Calculated formation energy, mean nearest-neighbour distance and density for crystals of space group P-3m1

The table lists the formation energy, mean nearest-neighbour distance and density of 7 crystals of space group P-3m1, calculated with MACE-MPA-0 in MACE. The mean atomic mass in the table was obtained directly from the formula and not from the calculations.

```
crystal     mean atomic mass (u)  formation energy (eV/atom)  mean nearest-neighbour distance (Å)  density (g/cm³)
SiCO4                         17                     -1.5192                                 1.46             2.09
K2PtC2                        59                     -0.1559                                 2.12             4.05
Ba3SrNb2O9                    55                     -2.9845                                 2.20             5.59
Zr3SnPb2O9                    63                     -2.5087                                 2.21             7.01
Y2SO2                         48                     -3.2893                                 2.40             4.81
NiPd                          83                      0.0792                                 2.53            10.25
NiPtTe2                      127                     -0.2293                                 2.73            10.22
```

The extremes of the mean nearest-neighbour distance were 2.73 Å for NiPtTe2 and 1.46 Å for SiCO4. The mean nearest-neighbour distance tended to rise with the density. The tendency did not hold for Ba3SrNb2O9 compared with Y2SO2: with a higher density (5.59 g/cm³ against 4.81 g/cm³), Ba3SrNb2O9 had a smaller mean nearest-neighbour distance, 2.20 Å against 2.40 Å.